# Change in volume per atom, density of states near the Fermi level and distance to the site's neighbours for a set of point defects in crystals that contain molybdenum

This table holds calculated change in volume per atom, density of states near the Fermi level and distance to the site's neighbours for 7 point defects in crystals that contain molybdenum. The calculations used PBEsol and were run in VASP.

```
crystal   crystal structure                      defect  change in volume (%)  DOS within 0.4 eV of the Fermi level (states/eV per atom)  mean distance to neighbours (Å)
Ti3MoSi4                 Pm                    6.25% Sn                 2.331                                                        0.6                            2.686
TiMoN2                 P3m1  Bi-doped, cell of 32 atoms                 4.009                                                        0.5                            2.369
MoSiC2                  R3m  In-doped, cell of 28 atoms                 2.963                                                        0.4                            2.200
W3Mo5N8               P-6m2                     4.17% P                 1.895                                                        0.4                            2.305
NbAl10Mo                R-3                     2.5% Zn                -0.079                                                        0.3                            2.804
WMo6C7                P-6m2                     5.56% V                -0.512                                                        0.2                            2.159
MoSiGe                 I4mm  Mn-doped, cell of 27 atoms                -1.112                                                        0.2                            2.618
```

Where the density of states near the Fermi level is higher, the change in volume per atom is mostly larger too. The tendency does not hold for Ti3MoSi4 with 6.25% Sn and Bi-doped TiMoN2. Here Ti3MoSi4 with 6.25% Sn has the higher density of states near the Fermi level, 0.6 states/eV per atom against 0.5 states/eV per atom, but a smaller change in volume per atom, 2.331 % against 4.009 %.